**Point defects in crystals that contain cadmium: change in volume per atom and distance to the site's neighbours**

We report here the change in volume per atom and distance to the site's neighbours of 7 point defects in crystals that contain cadmium. Each value comes from a PW91 calculation run in SIESTA.

\begin{tabular}{lrrrr}
\hline
crystal & crystal structure & defect & change in volume (\%) & mean distance to neighbours (Å) \\
\hline
Cd2As2O7 & C2/m & N-doped, cell of 33 atoms & 0.148 & 1.81 \\
ZnCdO2 & P3m1 & Al-doped, cell of 36 atoms & -0.379 & 1.85 \\
CdZnS2 & P3m1 & Al-doped, cell of 36 atoms & 1.402 & 2.38 \\
MgZn2Cd3S6 & P3m1 & Li-doped, cell of 36 atoms & -1.472 & 2.40 \\
Cd2SeS & P3m1 & 5.56\% Ag & -0.467 & 2.63 \\
CdPb3S4 & Pmmm & 16.7\% Sb & -1.283 & 2.84 \\
Li2ZnCdP2 & R3m & 25\% Bi & 4.557 & 3.00 \\
\hline
\end{tabular}

The distance to the site's neighbours ranges from 1.81 Å for N-doped Cd2As2O7 to 3.00 Å for Li2ZnCdP2 with 25% Bi. No clear connection between the distance to the site's neighbours and the change in volume per atom can be seen in these data.